Calculated band gap, electron affinity and ionisation energy for single layers

This file holds band gap, electron affinity and ionisation energy for 9 single layers. The values come from PBEsol calculations run in PySCF. Structure relaxation was done with PBE prior to the calculations listed here.

```
crystal      band gap (eV)  electron affinity (eV)  ionisation energy (eV)
GeO2                 2.954                    5.54                     8.5
PbCl2                2.933                    4.50                     7.4
Pb3BrCl5             2.887                    4.50                     7.4
PbBrCl               2.812                    4.48                     7.3
GeSnCl4              2.290                    4.65                     6.9
BiAsTeSe2            0.517                    5.29                     5.8
GeS2                 1.306                    4.12                     5.4
BiSb3Te4Se2          0.609                    4.58                     5.2
GeSe2                0.470                    4.27                     4.7
```

As a rule of thumb, a higher ionisation energy comes with a larger band gap in this table. Some crystals do not follow it. Compare BiAsTeSe2 and GeS2. BiAsTeSe2 has the higher ionisation energy, 5.8 eV against 5.4 eV. But its band gap is smaller, 0.517 eV against 1.306 eV. GeO2 has the largest band gap in the table, 2.954 eV. GeSe2 has the smallest band gap, 0.470 eV. Of the crystals listed, 3 contain selenium. On average their band gap is 0.532 eV. The other crystals average 2.530 eV.